Listed below are 13 crystals that contain lead with their longitudinal speed of sound and maximum zone-centre phonon frequency without LO shift. These are calculated values, obtained with MACE-MPA-0 in MACE. I should add that the mean atomic mass comes from the formula, not from the calculations.

| crystal | structure | mean atomic mass (u) | longitudinal speed of sound (km/s) | max. phonon at Γ, no LO shift (cm⁻¹) |
|---|---|---|---|---|
| SiPbB2O6 | R-3 | 35.29 | 6.5 | 1195.66 |
| Ta2PbO6 | R3 | 73.90 | 4.2 | 879.34 |
| Ge3PbO8 | C2/m | 46.09 | 6.5 | 704.59 |
| TaPb2BiO6 | R-3 | 90.03 | 3.9 | 695.01 |
| SrSn2PbO6 | Pmm2 | 62.82 | 5.4 | 694.16 |
| TaPb2BiO6 | Pmna | 90.03 | 4.1 | 689.25 |
| BaSn2PbO6 | Pmm2 | 67.79 | 5.3 | 622.40 |
| Ge3Pb2C | P3m1 | 107.38 | 2.8 | 450.69 |
| NbPbO3 | cubic perovskite | 69.62 | 5.4 | 409.24 |
| MnCu2PbS4 | I-42m | 64.68 | 3.6 | 311.11 |
| Pb2SeS | Pmmn | 131.36 | 3.2 | 188.27 |
| Sn4PbSe5 | I4/mmm | 107.69 | 3.4 | 152.66 |
| PtRhPb4 | Cmme | 187.80 | 2.7 | 112.94 |

The mean longitudinal speed of sound is 5.2 km/s for the 8 crystals that contain oxygen, against 3.1 km/s for the rest. The mean atomic mass and the longitudinal speed of sound tend to move in opposite directions: crystals with a higher mean atomic mass mostly show a lower longitudinal speed of sound. This does not hold for Ta2PbO6 and MnCu2PbS4. The mean atomic mass of Ta2PbO6 is higher, at 73.90 u against 64.68 u, but its longitudinal speed of sound is higher, at 4.2 km/s against 3.6 km/s.